Density and volume per atom of crystals of three elements

In this section we look at 8 crystals of three elements, whose density and volume per atom were calculated with PET-OMat-S in UPET and are given in the table below. Unlike the other columns, the mean atomic mass is not calculated but simply read off from the formula.

```
crystal           structure  density (g/cm³)  volume per atom (Å³)  mean atomic mass (u)
RbPbCl3    cubic perovskite            3.559                 37.24                 79.80
Li2HfF6               P-31m            4.967                 11.38                 34.04
Ba3SbN                Pm-3m            5.285                 34.42                109.55
AlGa5N6                P31m            5.502                 11.56                 38.30
ZnCuO2                 P3m1            5.538                 12.06                 40.23
Mg3Cd2O5               R-3m            5.582                 11.24                 37.77
InAlN2                 P2/m            6.532                 10.79                 42.45
Mn2Ni3Pt3              Pmmm           13.679                 13.22                108.90
```

Of the crystals in the table, RbPbCl3 has the largest volume per atom, 37.24 Å³, and InAlN2 the smallest, 10.79 Å³. The table suggests that the volume per atom generally follows the mean atomic mass: crystals whose mean atomic mass is higher mostly have a volume per atom that is larger too. InAlN2 is one case that doesn't fit. Its mean atomic mass of 42.45 u is higher than the 34.04 u of Li2HfF6. Its volume per atom of 10.79 Å³ is smaller than the 11.38 Å³ of Li2HfF6. The crystals Ba3SbN and Mn2Ni3Pt3 have nearly the same mean atomic mass, 109.55 u and 108.90 u, yet their volume per atom differs clearly, at 34.42 Å³ for Ba3SbN and 13.22 Å³ for Mn2Ni3Pt3.